Calculations with MACE-MPA-0+D3(BJ) in MACE gave the formation energy and shear modulus of 13 crystals of four elements, which are listed in the table.

```
crystal      structure  formation energy (eV/atom)  shear modulus (GPa)
Ba2HfTiO6       P4/mmm                     -3.4588                104.8
SrCaZr2O6         Cmmm                     -3.4402                 88.6
SrCaTi2O6        Fm-3m                     -3.3524                109.9
Hf2SiGeO8          P-1                     -2.9873                115.3
NbAlSi2O8        I-4m2                     -2.8289                 33.1
ScInCu2O4        P-31m                     -1.8653                 34.0
HfZnAl2N4           Pm                     -1.2307                 79.6
TiSnSeS3          P3m1                     -0.8813                 21.4
AlInSeS             Pm                     -0.6365                 18.2
Pt2SnSe3S3          Cm                     -0.4293                 23.2
AlGa5SbAs5          P2                     -0.2899                 32.6
Ga3In3AsP5          Cm                     -0.2632                 33.9
Ga2In2SbAs3         Pm                     -0.1862                 24.2
```

Across the table, the formation energy ranged from -3.4588 eV/atom for Ba2HfTiO6 to -0.1862 eV/atom for Ga2In2SbAs3. The shear modulus mostly fell as the formation energy rose across the table. Against this, Ga3In3AsP5 had a higher formation energy than TiSnSeS3 (-0.2632 eV/atom and -0.8813 eV/atom), while its shear modulus was higher (33.9 GPa and 21.4 GPa). Averaged over the 6 crystals that contain oxygen, the formation energy was -2.9888 eV/atom, against -0.5596 eV/atom for the rest.